Calculations with rev-vdW-DF2 in VASP 6.6.1 supplied the density of states near the Fermi level, Fermi velocity and mean nearest-neighbour distance shown below for 16 crystals of two elements. The mean atomic mass requires no calculation beyond the formula itself.

```
crystal    structure  DOS within 0.2 eV of the Fermi level (states/eV per atom)  mean atomic mass (u)  mean Fermi velocity (×10⁵ m/s)  mean nearest-neighbour distance (Å)
HgBr       rock salt                                                      0.590                140.25                            6.24                                 3.08
HgCl       rock salt                                                      0.591                118.02                            5.83                                 2.97
NbTe2            R3m                                                      0.937                116.04                            2.49                                 2.80
TaNi2         I4/mmm                                                      0.451                 99.45                            4.13                                 2.59
HfN        rock salt                                                      0.308                 96.25                           10.73                                 2.26
CuTe       rock salt                                                      0.522                 95.57                            9.13                                 2.73
FeTe       rock salt                                                      2.330                 91.72                            2.10                                 2.70
AuS2            Fmmm                                                      1.022                 87.03                            2.97                                 2.35
CuSe     zinc blende                                                      0.822                 71.26                            5.22                                 2.37
FeSe       rock salt                                                      1.923                 67.41                            2.40                                 2.54
HfH2          I4/mmm                                                      0.174                 60.17                            4.97                                 2.04
FeNi       CsCl type                                                      1.580                 57.27                            2.38                                 2.45
MoN        rock salt                                                      0.852                 54.98                            6.03                                 2.16
NbC              R3m                                                      0.435                 52.46                            3.00                                 2.08
LiAl3     Cu3Au type                                                      0.314                 21.97                           12.00                                 2.84
HS       zinc blende                                                      0.522                 16.53                            6.46                                 1.90
```

No crystal in the table exceeds the density of states near the Fermi level of FeTe, which is 2.330 states/eV per atom, and none falls below that of HfH2, which is 0.174 states/eV per atom. A higher density of states near the Fermi level generally goes with a lower Fermi velocity in this table, with some exceptions. Compared with HfH2, CuTe has the higher density of states near the Fermi level (0.522 states/eV per atom against 0.174 states/eV per atom) and yet the higher Fermi velocity (9.13 ×10⁵ m/s against 4.97 ×10⁵ m/s). Among the entries, 3 crystals contain iron. Their mean density of states near the Fermi level is 1.944 states/eV per atom, while that of the others is 0.580 states/eV per atom.